Computed values of band gap and ionisation energy: sheets that contain selenium

Values of band gap and ionisation energy are given for 8 sheets that contain selenium. All were calculated with r2SCAN+D4 in VASP. All structures had been relaxed with r2SCAN+D3(BJ) before these calculations.

| crystal | form | band gap (eV) | ionisation energy (eV) |
|---|---|---|---|
| Sb4Te3Se3 | 2 layers | 0.5 | 5.055 |
| TeSeO6 | single layer | 3.2 | 9.597 |
| Bi2TeSe2 | 3 layers | 1.1 | 5.802 |
| Sb2Se3 | single layer | 0.8 | 5.574 |
| BiSbTe2Se | 2 layers | 0.7 | 5.136 |
| In4Se3S | 2 layers | 1.6 | 5.992 |
| BiSbTeSe2 | 2 layers | 0.9 | 5.624 |
| GaSe | 2 layers | 2.1 | 5.696 |

A higher ionisation energy mostly goes with a larger band gap in this set. Against the trend, Bi2TeSe2, although its ionisation energy (5.802 eV) is higher than that of GaSe (5.696 eV), has a band gap of 1.1 eV, which is smaller than the 2.1 eV of GaSe.